Calculated density, formation energy and lattice parameter a of crystals of space group P3m1 that contain nitrogen

In the table I have put together the density, formation energy and lattice parameter a of 6 crystals of space group P3m1 that contain nitrogen. I calculated every value myself in the unnamed code at the LDA level.

| crystal | density (g/cm³) | formation energy (eV/atom) | a (Å) |
|---|---|---|---|
| B5Sb3N8 | 4.904 | -0.03 | 2.731 |
| InAlN2 | 5.604 | -0.81 | 3.285 |
| HfTiVN3 | 9.289 | -1.83 | 3.013 |
| HfTiNbN3 | 9.794 | -1.87 | 3.070 |
| VWN2 | 10.061 | -0.80 | 2.971 |
| HfTiTaN3 | 12.213 | -1.84 | 3.069 |

When I compared the formation energy with the lattice parameter a, a higher formation energy was most of the time linked to a smaller lattice parameter a. An example that breaks the pattern is InAlN2 compared with HfTiTaN3. Its formation energy (-0.81 eV/atom) is higher than that of HfTiTaN3 (-1.84 eV/atom), and still its lattice parameter a (3.285 Å) is larger than the 3.069 Å of HfTiTaN3. For HfTiVN3 3.013 Å, HfTiNbN3 3.070 Å, HfTiTaN3 3.069 Å, where only one element changes down a group, I found that the lattice parameter a neither increases nor decreases throughout. I found the largest lattice parameter a for InAlN2, at 3.285 Å, while the smallest belongs to B5Sb3N8, at 2.731 Å.